**Calculated density of states near the Fermi level, net spin moment per atom and surface energy of films with (110) faces**

Calculations with PBE in VASP 6.6.1 were carried out for 14 films with (110) faces. The table gives the resulting density of states near the Fermi level, net spin moment per atom and surface energy.

```
crystal        crystal structure    film  DOS within 0.2 eV of the Fermi level (states/eV per atom)  net moment per atom (μB)  surface energy (J/m²)
Fe3CoB2(110)                Fmm2   7.2 Å                                                        0.8                      1.23                    2.6
Fe4Co(110)                  I4/m   9.0 Å                                                        0.8                      2.51                    2.5
FeCo(110)              CsCl type   4.0 Å                                                        0.8                      2.25                    2.2
AlFe3(110)                 Fm-3m   4.1 Å                                                        0.8                      1.73                    2.1
Fe3CoNi2(110)               Pmmm   4.1 Å                                                        1.0                      1.94                    2.1
Fe3Co2Ni(110)             P4/mmm   4.1 Å                                                        0.7                      2.13                    2.0
NiPd(110)                 P4/mmm   9.6 Å                                                        1.6                      0.58                    1.7
FeCoPd2(110)                Pmmm   8.7 Å                                                        1.0                      1.40                    1.5
MnNi2Si(110)             Heusler   4.0 Å                                                        0.6                      1.14                    1.5
Fe2CoAu(110)                Pmmm   4.3 Å                                                        1.1                      1.91                    1.5
AlCoNi(110)         half-Heusler   7.8 Å                                                        1.3                      0.47                    1.4
MnGa(110)                 P4/mmm   5.8 Å                                                        0.8                      1.53                    1.4
NiAu(110)                 P4/mmm   4.2 Å                                                        1.6                      0.30                    1.3
CoSi(110)              CsCl type  13.8 Å                                                        0.6                      0.25                    0.9
```

There is a general tendency for the net spin moment per atom to be larger in crystals whose surface energy is higher. The tendency does not hold for Fe3CoB2(110) and Fe3Co2Ni(110). Although the surface energy of Fe3CoB2(110) is higher (2.6 J/m², compared with 2.0 J/m²), its net spin moment per atom of 1.23 μB is smaller than the 2.13 μB of Fe3Co2Ni(110). The net spin moment per atom ranges from 0.25 μB for CoSi(110) to 2.51 μB for Fe4Co(110).